Using VASP with HSE06, we computed the maximum atomic spin moment and maximum gap near the Fermi level for a set of 15 point defects in crystals that contain lithium, listed in the table that follows. The geometries used here come from an earlier relaxation with PBE.

| crystal | crystal structure | defect | max. spin moment of an atom (μB) | max. gap near the Fermi level (eV) |
|---|---|---|---|---|
| Li2Be2GeS | P4mm | Be-on-Ge antisite, cell of 24 atoms | 0.00 | 0.51 |
| Li4PbSe2I2 | P4/mmm | 25% S | 0.13 | 1.08 |
| Li2CN2 | I4/mmm | S-doped, cell of 45 atoms | 0.28 | 4.61 |
| Li2IrReO6 | R-3 | 12.5% Zn | 0.24 | 0.74 |
| Li2NbMn3O8 | C2/m | Mg-doped, cell of 28 atoms | 3.74 | 0.85 |
| Li2ICl | R-3m | I vacancy, cell of 27 atoms | 0.02 | 2.37 |
| Li4Br3Cl | I-4 | far pair of S dopants, cell of 32 atoms | 0.51 | 3.81 |
| LiH2N | I-4 | Li vacancy (4-fold site), cell of 31 atoms | 0.20 | 3.78 |
| Li4SeS | R-3m | 25% As | 0.34 | 1.77 |
| LiBr | rock salt | Br vacancy, cell of 53 atoms | 0.01 | 3.81 |
| Li5PCl2 | P2/m | Li vacancy (site 3 of 5), cell of 31 atoms | 0.12 | 1.94 |
| Li3BrCl2 | P3m1 | S-doped, cell of 48 atoms | 0.51 | 4.61 |
| KNaLi2Se2 | P4mm | 25% P, +1% biaxial strain in the (001) plane | 0.33 | 1.87 |
| Na2LiGaAs2 | Cmce | Si-doped, cell of 24 atoms | 0.17 | 0.71 |
| LiMgH3 | R3c | Mg vacancy, cell of 69 atoms | 0.16 | 4.28 |

The largest maximum atomic spin moment belongs to Mg-doped Li2NbMn3O8 and the smallest maximum atomic spin moment to the Be-on-Ge antisite in Li2Be2GeS, with 3.74 μB and 0.00 μB respectively. Sorting by maximum gap near the Fermi level leaves the maximum atomic spin moment without a clear pattern.